I used UPET 0.3.1 with PET-OMat-S to calculate the shear modulus and bulk modulus of 11 crystals that contain nitrogen, and the table lists the results.

```
crystal            shear modulus (GPa)  bulk modulus (GPa)
Ta3NbN4 (Pmm2)                     219              336.97
Ta3Nb4N7 (I4/mmm)                  106              299.77
Ta3Nb3C2N4 (Cm)                    160              284.45
Ti2NbN3 (Immm)                     139              279.74
Ta4CrRu3N4 (I4mm)                  129              273.78
HfTi2N3 (C2/c)                     137              253.54
Zr4Nb2C3N3 (P3m1)                  150              244.70
Sc7GaN8 (R-3m)                     122              197.49
Ti3Si3N8 (R3)                       56              195.98
Zr2HfSn3N8 (C2/m)                   91              170.58
Al2InAsN2 (Imm2)                    48               98.46
```

- Crystals with a higher bulk modulus mostly have a higher shear modulus as well.
- Ta3Nb4N7 does not fit this tendency: its bulk modulus is higher than that of Zr4Nb2C3N3 (299.77 GPa against 244.70 GPa), yet its shear modulus is lower (106 GPa against 150 GPa).
- Taking the 4 crystals that contain tantalum as a group, I obtain a mean bulk modulus of 298.74 GPa, against 205.78 GPa for all other entries.
- The bulk modulus ranges from 98.46 GPa for Al2InAsN2 to 336.97 GPa for Ta3NbN4.